We calculated mean nearest-neighbour distance and surface energy for 12 films with (100) faces with PET-OMat-S+D3(BJ) in UPET 0.3.1, and the results are collected in the table below.

| crystal | crystal structure | film | mean nearest-neighbour distance (Å) | surface energy (J/m²) |
|---|---|---|---|---|
| ZrO2(100) | P4_2/nmc | 7.1 Å | 2.0251 | 1.3 |
| Mg5ZnO6(100) | C2/m | 9.0 Å | 2.0477 | 2.6 |
| PbO2(100) | Pbcn | 5.1 Å | 2.0805 | 1.2 |
| Al2Ga3P5(100) | I-4m2 | 3.9 Å | 2.3064 | 0.9 |
| GaAlP2(100) | P-4m2 | 13.4 Å | 2.3436 | 1.1 |
| ZnHg2TeS2(100) | Imm2 | 4.3 Å | 2.4065 | 0.3 |
| Ga6Sb2AsP3(100) | C2 | 12.3 Å | 2.4185 | 0.7 |
| Al5Sb2P3(100) | I-4m2 | 6.1 Å | 2.4186 | 0.9 |
| Ga3Sb2P(100) | Imm2 | 4.2 Å | 2.4303 | 0.6 |
| Al4GaAs5(100) | Imm2 | 6.0 Å | 2.4474 | 1.0 |
| Ti3Pt3SiGe2(100) | I-4m2 | 4.2 Å | 2.4938 | 2.2 |
| NbAsP(100) | C2/m | 8.0 Å | 2.5473 | 1.8 |

We could not find any clear link between mean nearest-neighbour distance and surface energy in these results.